# Zinc vacancies: outward shift of the neighbours and defect formation energy from calculation

Using UPET, the outward shift of the neighbours and defect formation energy of the 13 zinc vacancies collected in this table were computed with PET-OMat-S.

```
crystal      crystal structure                                                                 defect  mean outward shift of neighbours (Å)  defect formation energy (eV)
Zn5Be2Se3S4                R3m                             Zn vacancy (site 4 of 5), cell of 55 atoms                                 -0.15                           2.5
K4ZnP2                    R-3m   Zn vacancy, +1% biaxial strain in the (0001) plane, cell of 27 atoms                                 -1.05                           2.0
ZnGeN2                    P3m1                                           Zn vacancy, cell of 35 atoms                                  0.11                           3.8
ZrZn2              cubic Laves                                           Zn vacancy, cell of 23 atoms                                 -0.07                           1.8
Zn2GeSnN4                   Pc                             Zn vacancy (site 2 of 2), cell of 31 atoms                                  0.15                           4.8
Mg2Zn3SeS4                 R3m                             Zn vacancy (site 3 of 3), cell of 39 atoms                                  0.05                           3.7
MgZn3O4                    R3m                             Zn vacancy (site 3 of 3), cell of 31 atoms                                  0.19                           5.4
ZnCr2Se4                spinel                                           Zn vacancy, cell of 27 atoms                                 -0.01                           1.6
BaZn2P2                 I4/mmm                                           Zn vacancy, cell of 24 atoms                                  0.08                           1.7
Mg3Zn4O7                   R3m                             Zn vacancy (site 2 of 4), cell of 41 atoms                                  0.25                           5.4
ZnSiH6                    Imma                                           Zn vacancy, cell of 31 atoms                                  0.10                           2.0
MgZn4CdO6                 P3m1                             Zn vacancy (site 1 of 4), cell of 35 atoms                                  0.38                           5.1
ZnO                     I4/mmm  Zn vacancy, −0.8% biaxial strain in the (001) plane, cell of 31 atoms                                  0.15                           3.3
```

The smallest outward shift of the neighbours is found for the Zn vacancy in K4ZnP2 (-1.05 Å), the largest outward shift of the neighbours for the Zn vacancy in MgZn4CdO6 (0.38 Å). There is a general tendency for the outward shift of the neighbours to be larger where the defect formation energy is higher.

Compared with the Zn vacancy in BaZn2P2, the Zn vacancy in Zn5Be2Se3S4 has a higher defect formation energy (2.5 eV vs. 1.7 eV) and still a smaller outward shift of the neighbours (-0.15 Å vs. 0.08 Å), contrary to the trend. Likewise, the Zn vacancy in K4ZnP2 shows the higher defect formation energy when compared with the Zn vacancy in ZnCr2Se4 (2.0 eV and 1.6 eV, respectively), but its outward shift of the neighbours is smaller (-1.05 Å against -0.01 Å). Averaged over the 4 entries that contain oxygen, the outward shift of the neighbours is 0.24 Å, whereas the remaining crystals average -0.09 Å.

Defect energies are for neutral defects, with atoms exchanged with the pure elements.